Comparison of c-axis Drude plasma energy, density and basal-plane product of resistivity and mean free path across crystals of space group P4/mmm that contain copper

For 10 crystals of space group P4/mmm that contain copper, we calculated the c-axis Drude plasma energy, density and basal-plane product of resistivity and mean free path with r2SCAN in the unnamed code, and the results are collected below.

\begin{tabular}{lrrr}
\hline
crystal & c-axis Drude plasma energy (eV) & density (g/cm³) & basal-plane product of resistivity and mean free path (×10⁻¹⁶ Ω m²) \\
\hline
Y3Zn2Cu & 3.529 & 5.8 & 13.006 \\
La2CuAg & 4.209 & 7.2 & 11.337 \\
Sc2GaCu & 4.600 & 5.2 & 11.677 \\
NiCu & 5.503 & 9.3 & 5.772 \\
Al3NiCu2 & 6.464 & 5.9 & 12.253 \\
In4NiCu & 7.242 & 8.0 & 9.633 \\
In4CuAu & 7.361 & 9.0 & 11.132 \\
MgZn2Cu & 8.098 & 6.2 & 10.282 \\
Zn2CuPd & 8.337 & 9.4 & 8.044 \\
InCuAu2 & 8.729 & 14.0 & 9.227 \\
\hline
\end{tabular}

- Of all the entries, InCuAu2 comes out with the highest density (14.0 g/cm³) and Sc2GaCu with the lowest density (5.2 g/cm³).
- A larger basal-plane product of resistivity and mean free path tends to go with a lower density, although not in every case.
- This does not hold for InCuAu2 and NiCu. The basal-plane product of resistivity and mean free path of InCuAu2 is larger (9.227 ×10⁻¹⁶ Ω m² against 5.772 ×10⁻¹⁶ Ω m²), but its density of 14.0 g/cm³ is higher than the 9.3 g/cm³ of NiCu.